# Calculated change in volume per atom and distance to the site's neighbours of point defects in crystals that contain boron

Here 14 point defects in crystals that contain boron are set side by side by their change in volume per atom and distance to the site's neighbours. Every value was computed with PET-OMat-S using UPET.

```
crystal   crystal structure                      defect  change in volume (%)  mean distance to neighbours (Å)
Mo5SiB2              I4/mcm                       5% Cr                -1.097                           2.3392
Re2B                 I4/mcm  Fe-doped, cell of 24 atoms                -1.337                           2.6712
YRu3B2               P6/mmm                      25% Lu                -0.398                           3.1309
ScB2                 P6/mmm   C-doped, cell of 24 atoms                -1.428                           1.7663
BN                 wurtzite                     12.5% C                 1.975                           1.5957
Ru7B3                P6_3mc                     8.33% C                -0.055                           2.1217
ZrTaB2                 R-3m                    12.5% Cl                 3.392                           2.5156
ZrHf2BC2               P3m1  Nb-doped, cell of 24 atoms                -1.473                           2.3343
RuB2                   Pmmn  Al-doped, cell of 24 atoms                 4.941                           2.1343
GeB12C2                  Cm  Si-doped, cell of 30 atoms                 3.592                           2.0915
Ga3BAs4               P-43m   S-doped, cell of 32 atoms                -0.165                           2.0591
GePbB2O6                R-3  Zn-doped, cell of 40 atoms                 2.519                           1.9521
Ga2BP3                   Cc   S-doped, cell of 36 atoms                 0.135                           2.0279
LaRh3B                Pm-3m                    12.5% Al                 2.852                           2.3306
```

The largest distance to the site's neighbours in the table belongs to YRu3B2 with 25% Lu, at 3.1309 Å, while BN with 12.5% C sits at the other end with 1.5957 Å. The distance to the site's neighbours and the change in volume per atom show no clear connection in this table. With a distance to the site's neighbours of 2.1217 Å for Ru7B3 with 8.33% C and 2.0915 Å for Si-doped GeB12C2, the two crystals are nearly matched, but their change in volume per atom is not, at -0.055 % and 3.592 %.